Table of volume per atom and density: crystals of three elements

This table holds calculated volume per atom and density for 15 crystals of three elements. The calculations were done in the unnamed plane-wave code at the PBE+D3(BJ) level.

| crystal | structure | volume per atom (Å³) | density (g/cm³) |
|---|---|---|---|
| Sc2SeS2 | P-3m1 | 27.045 | 2.9 |
| B5SbP6 | Amm2 | 16.232 | 3.1 |
| KCuH3 | I4/mcm | 11.144 | 3.1 |
| NbSbS4 | I-4 | 27.055 | 3.5 |
| Sn2SeS3 | Pm | 23.415 | 4.9 |
| Sn2SeS3 | Cm | 23.364 | 4.9 |
| Y2GeI2 | R-3m | 31.691 | 5.3 |
| Zn3CdSe4 | I-42m | 22.226 | 5.8 |
| Ge3PbC4 | P3m1 | 16.093 | 6.1 |
| Ti2Te3Se | P3m1 | 24.850 | 6.2 |
| ZnSnO3 | R-3 | 11.633 | 6.6 |
| BiSI | Pnma | 29.857 | 6.8 |
| ZrHf2Se6 | R-3 | 24.299 | 7.0 |
| TiVZn6 | P4/mmm | 13.800 | 7.4 |
| WTeS | P1 | 21.459 | 8.9 |

For this set of crystals, the volume per atom and the density appear to vary independently of each other. Recall that the density follows from two quantities, the mean atomic mass and the volume per atom, as their quotient. Taking the mass in u and the volume in Å³, one multiplies by 1.6605 to arrive at g/cm³. Compare B5SbP6 and Ge3PbC4. Their volume per atom is close (16.232 Å³ against 16.093 Å³), their density is not (3.1 g/cm³ against 6.1 g/cm³).